## Computed lattice parameter a, transverse speed of sound and density of selected crystals of space group P31m that contain sulfur

Listed here are 7 crystals of space group P31m that contain sulfur with their lattice parameter a, transverse speed of sound and density. I obtained every value from PET-OMat-S calculations run in UPET.

| crystal | a (Å) | transverse speed of sound (km/s) | density (g/cm³) |
|---|---|---|---|
| ZnHg8Te6S3 | 7.8297 | 1.400 | 7.1 |
| CdHg5S6 | 7.3432 | 1.548 | 6.7 |
| Cd6Te2SeS3 | 7.6042 | 1.674 | 5.1 |
| Cd6TeSe2S3 | 7.5224 | 1.732 | 5.0 |
| Zn3Cd3TeSe3S2 | 7.2726 | 1.977 | 5.0 |
| ZnCd5SeS5 | 7.2227 | 2.000 | 4.7 |
| Zn3SiGe2C3S3 | 5.8913 | 3.960 | 4.6 |

I see a general tendency for the density to decrease as the transverse speed of sound increases.